### Computed density, elastic constant C13, elastic constant C33 and longitudinal speed of sound across crystals of space group P-4m2

The table lists the density, elastic constant C13, elastic constant C33 and longitudinal speed of sound of 9 crystals of space group P-4m2, calculated with LDA in SIESTA.

```
crystal     density (g/cm³)  C13 (GPa)  C33 (GPa)  longitudinal speed of sound (km/s)
MgHgSe2                 5.9       49.1       55.9                               3.467
LiIn3P2Te2              5.0       33.6       56.8                               3.655
In2BiAs                 6.6       38.4       66.0                               3.313
Cd2SeS                  5.4       58.0       76.5                               3.997
Ge3Pb                   6.6       41.1       82.6                               3.767
Si2GeSn                 4.3       48.4      117.8                               5.593
InBP2                   4.5       74.5      208.2                               6.397
GaInN2                  6.7      133.9      218.0                               6.160
B2AsN                   4.9      107.4      460.4                               9.630
```

The longitudinal speed of sound is mostly higher where the elastic constant C33 is higher, though not in every case. The tendency does not hold for In2BiAs and MgHgSe2. Although In2BiAs has the higher elastic constant C33, 66.0 GPa compared with 55.9 GPa, its longitudinal speed of sound of 3.313 km/s is lower than the 3.467 km/s of MgHgSe2. At 9.630 km/s, the longitudinal speed of sound of B2AsN is the highest in the set. That of In2BiAs, 3.313 km/s, is the lowest.